Calculated formation energy and mean nearest-neighbour distance: crystals that contain tantalum

The table below lists the formation energy and mean nearest-neighbour distance of 15 crystals that contain tantalum, calculated with r2SCAN in the unnamed code. Keep in mind that the mean atomic mass is given by the formula. It is not an output of the calculations.

| crystal | structure | formation energy (eV/atom) | mean atomic mass (u) | mean nearest-neighbour distance (Å) |
|---|---|---|---|---|
| TaNb5Co4Cu2 | I4/mmm | 0.064 | 84.0 | 2.66 |
| TaMo | Cmmm | −0.102 | 138.4 | 2.74 |
| Ta2NbSi2Ge4 | C222 | −0.304 | 89.1 | 2.61 |
| TiTa4Al18W | Cmmm | −0.355 | 60.0 | 2.69 |
| TaPt5 | C2/m | −0.565 | 192.7 | 2.74 |
| Ta6C5 | C2/m | −0.763 | 104.2 | 2.15 |
| TiTaNb2C4 | P4/mmm | −0.826 | 57.8 | 2.22 |
| TaMoCO | P3m1 | −0.862 | 76.2 | 2.17 |
| Ta2Nb2CN3 | P3m1 | −0.982 | 75.2 | 2.23 |
| TaV5CN5 | P3m1 | −1.022 | 43.1 | 2.06 |
| Ta2V2CN3 | Fmm2 | −1.023 | 64.7 | 2.13 |
| ScTaS2 | P-6m2 | −1.131 | 72.5 | 2.50 |
| TiTaCN | P3m1 | −1.177 | 63.7 | 2.16 |
| TaVO5 | Cmmm | −2.524 | 44.6 | 1.83 |
| TaNbVWO8 | Imm2 | −2.590 | 53.1 | 1.95 |

The formation energy ranges from −2.590 eV/atom for TaNbVWO8 to 0.064 eV/atom for TaNb5Co4Cu2. Crystals with a larger mean nearest-neighbour distance tend to have a higher formation energy as well. Not every pair fits. Take ScTaS2 (mean nearest-neighbour distance 2.50 Å, formation energy −1.131 eV/atom) and Ta6C5 (mean nearest-neighbour distance 2.15 Å, formation energy −0.763 eV/atom): ScTaS2 has the larger mean nearest-neighbour distance, yet its formation energy is lower. Among the crystals in the table, 3 contain oxygen. Their mean formation energy is −1.992 eV/atom, compared with −0.682 eV/atom for all others.